Below are the formation energy, shear modulus, volume per atom and bulk modulus of 11 crystals of space group P4/mmm that contain carbon. None of these values is measured: each was calculated with MACE-MPA-0, using MACE.

```
crystal    formation energy (eV/atom)  shear modulus (GPa)  volume per atom (Å³)  bulk modulus (GPa)
Hf2TaNbC4                      −0.836               212.93                11.891               313.3
TaVC2                          −0.546               191.32                10.196               332.1
TiCrC2                         −0.403               156.04                 9.179               263.4
ZrVC2                          −0.467               151.64                11.150               244.2
ZrTaSiC                        −0.242                99.47                15.108               171.2
NbVSiC                         −0.049                82.96                12.611               176.9
Co4Ni4CN                        0.148                81.07                10.164               209.7
Al2Os6C                         0.256                69.60                13.640               283.9
In2CO                          −0.017                55.44                13.695               133.9
NaTi2SbC                       −0.168                41.69                17.025                84.7
Gd2YSbC                        −0.657                33.44                24.006                73.3
```

The highest bulk modulus here is that of TaVC2, 332.1 GPa, and the lowest is found for Gd2YSbC, 73.3 GPa. The bulk modulus and the shear modulus broadly move together. A crystal with a higher bulk modulus will usually have a higher shear modulus, though not always. The trend does not hold everywhere. Compare Al2Os6C and ZrTaSiC, with a bulk modulus of 283.9 GPa and 171.2 GPa respectively. Although Al2Os6C has the higher bulk modulus, its shear modulus of 69.60 GPa is lower than the 99.47 GPa found for ZrTaSiC.